### Crystals of space group Cmmm that contain silver: Fermi velocity and density of states near the Fermi level

Listed here are 8 crystals of space group Cmmm that contain silver, each with its Fermi velocity and density of states near the Fermi level as calculated in Quantum ESPRESSO 7.5 at the PBE level.

\begin{tabular}{lrr}
\hline
crystal & mean Fermi velocity (×10⁵ m/s) & DOS within 0.2 eV of the Fermi level (states/eV per atom) \\
\hline
Al3Ag & 11.63 & 0.358 \\
MgAg3 & 11.13 & 0.282 \\
AlAg & 10.71 & 0.283 \\
AgRe & 5.70 & 0.775 \\
AgW & 5.62 & 0.693 \\
TaAg & 5.59 & 0.684 \\
AgMo & 5.42 & 0.724 \\
CoCu2Ag & 3.06 & 0.841 \\
\hline
\end{tabular}

The highest Fermi velocity in the table belongs to Al3Ag (11.63 ×10⁵ m/s), and the lowest to CoCu2Ag (3.06 ×10⁵ m/s). Sorting the table by density of states near the Fermi level shows the Fermi velocity mostly falling, so crystals with a higher density of states near the Fermi level usually have a lower Fermi velocity. One exception to this is AgRe, which has a higher density of states near the Fermi level than TaAg (0.775 states/eV per atom against 0.684 states/eV per atom), yet its Fermi velocity of 5.70 ×10⁵ m/s is higher than the 5.59 ×10⁵ m/s of TaAg.